The minimum direct gaps of 10 crystals that contain oxygen in this table come from LDA calculations in VASP. The structures used here are PBE relaxations. The atomic mass column is taken from the chemical formula alone.

| crystal | mean atomic mass (u) | minimum direct gap (eV) |
|---|---|---|
| ZrTiN2O (Cc) | 37 | 1.76 |
| TiWO5 (Pmma) | 45 | 0.77 |
| Al2O3 (Ia-3) | 20 | 5.21 |
| NaLiNb2O6 (R32) | 31 | 2.24 |
| GeO2 (C2/c) | 35 | 3.23 |
| Ca2TiPbO6 (P4/mmm) | 43 | 1.34 |
| AlGaO3 (C2/m) | 29 | 3.24 |
| Ca2TiSnO6 (Pmm2) | 34 | 3.18 |
| SrZr2PbO6 (P4mm) | 57 | 3.20 |
| Ti3Se2O4 (C2) | 41 | 1.28 |

A smaller minimum direct gap is mostly found in crystals whose mean atomic mass is higher. The trend fails for SrZr2PbO6 against ZrTiN2O. Mean atomic mass: 57 u and 37 u. Minimum direct gap: 3.20 eV and 1.76 eV. So SrZr2PbO6 has the higher mean atomic mass, yet its minimum direct gap is larger. A further exception: GeO2 has a higher mean atomic mass than NaLiNb2O6, 35 u against 31 u, but its minimum direct gap is larger, 3.23 eV against 2.24 eV. Among the 5 crystals that contain titanium, the mean minimum direct gap is 1.67 eV. Among the others it is 3.42 eV.